**Crystals that contain phosphorus, band gap, transverse speed of sound, Young's modulus and mean nearest-neighbour distance**

The table below holds the band gap, transverse speed of sound, Young's modulus and mean nearest-neighbour distance for 7 crystals that contain phosphorus. All values are computed with HISS in the unnamed plane-wave code.

| crystal | structure | band gap (eV) | transverse speed of sound (km/s) | Young's modulus (GPa) | mean nearest-neighbour distance (Å) |
|---|---|---|---|---|---|
| Zn3In3As2PTe3 | Cm | 1.47 | 2.3 | 77.99 | 2.50 |
| Zn3In3AsP2Te3 | Cm | 1.59 | 2.4 | 80.07 | 2.48 |
| Na3P | ReO3 type | 1.08 | 2.7 | 18.38 | 2.74 |
| Sr2NiCuP2 | P-6m2 | 0.00 | 3.0 | 110.08 | 2.59 |
| Al3BAs2P2 | Fmm2 | 1.90 | 4.4 | 161.31 | 2.17 |
| AlB3As2P2 | Fmm2 | 1.62 | 5.4 | 264.45 | 2.05 |
| B4AsP3 | Cm | 1.96 | 6.9 | 396.80 | 1.96 |

The transverse speed of sound is highest for B4AsP3, at 6.9 km/s, and lowest for Zn3In3As2PTe3, at 2.3 km/s. Most crystals with a higher Young's modulus also come out with a higher transverse speed of sound. Zn3In3As2PTe3 has a higher Young's modulus than Na3P (77.99 GPa against 18.38 GPa), yet its transverse speed of sound is lower (2.3 km/s against 2.7 km/s). Of the crystals in the table, 3 contain boron. Their mean transverse speed of sound is 5.6 km/s, while the others average 2.6 km/s.